For each of 11 films that contain tantalum, the table shows the surface energy, work function and mean nearest-neighbour distance. These figures were computed with PBE, using VASP.

| crystal | crystal structure | film | surface energy (J/m²) | work function (eV) | mean nearest-neighbour distance (Å) |
|---|---|---|---|---|---|
| ZrTa2C3(001) | Immm | 9.6 Å | 3.66 | 4.31 | 2.22 |
| Ta3CN2(010) | Amm2 | 13.8 Å | 3.04 | 4.42 | 2.07 |
| TaWMo(010) | Cmmm | 20.3 Å | 2.97 | 4.58 | 2.73 |
| TaNbN2(11-20) | P-6m2 | 5.9 Å | 2.90 | 4.20 | 2.11 |
| Ta2AsP(010) | Imm2 | 8.6 Å | 2.55 | 4.69 | 2.53 |
| TaB(001) | rock salt | 9.2 Å | 2.10 | 4.79 | 2.25 |
| TaMoN2(10-10) | P-3m1 | 5.0 Å | 1.83 | 4.56 | 2.12 |
| TaNbVC3(010) | Imm2 | 8.8 Å | 1.33 | 3.78 | 2.09 |
| TaNbSb2(010) | Imm2 | 3.7 Å | 1.23 | 4.81 | 2.75 |
| TaWCO(11-20) | P3m1 | 4.5 Å | 0.74 | 4.38 | 1.97 |
| TaPbSe2(11-20) | P-6m2 | 3.5 Å | 0.71 | 4.45 | 2.68 |

In most pairs of crystals, the one with the larger mean nearest-neighbour distance also has the larger work function. ZrTa2C3(001) and Ta3CN2(010) go against this. Although ZrTa2C3(001) has the larger mean nearest-neighbour distance of the two (2.22 Å and 2.07 Å), its work function of 4.31 eV is smaller than the 4.42 eV of Ta3CN2(010).